What follows is a table of 11 crystals that contain tellurium with their transverse speed of sound and entropy at 298 K, each value calculated with PET-OMAD-S in UPET 0.3.1.

| crystal | structure | transverse speed of sound (km/s) | entropy at 298 K (J/(K·mol of atoms)) |
|---|---|---|---|
| Rb2Te | antifluorite | 1.34 | 55.55 |
| TlBiTe2 | R-3m | 1.46 | 55.11 |
| Ba4Te3Se | Pm-3m | 1.80 | 50.49 |
| AgSbTe2 | R-3m | 1.70 | 49.45 |
| Ba2TeS | P4/mmm | 2.02 | 47.99 |
| Cd2TeSe | Cm | 1.54 | 45.86 |
| ZnCdTeSe | R3m | 1.78 | 42.64 |
| Cd2TeS | P-4m2 | 1.63 | 42.34 |
| KLiTe | P6_3/mmc | 2.01 | 40.09 |
| Zn4TeSe3 | P-43m | 2.22 | 37.70 |
| K4Li4Te3S | I4mm | 2.08 | 36.81 |

The highest transverse speed of sound belongs to Zn4TeSe3 and the lowest transverse speed of sound belongs to Rb2Te, with values of 2.22 km/s and 1.34 km/s. The transverse speed of sound and the entropy at 298 K broadly run against each other here, so that a higher transverse speed of sound usually comes with a lower entropy at 298 K.

Ba4Te3Se and Cd2TeSe go against the trend. With a transverse speed of sound of 1.80 km/s, Ba4Te3Se lies above Cd2TeSe at 1.54 km/s, while its entropy at 298 K is higher, at 50.49 J/(K·mol of atoms) against 45.86 J/(K·mol of atoms). Ba2TeS and Cd2TeS go against it too, since Ba2TeS has the higher transverse speed of sound (2.02 km/s against 1.63 km/s) and yet its entropy at 298 K is higher than that of Cd2TeS (47.99 J/(K·mol of atoms) against 42.34 J/(K·mol of atoms)).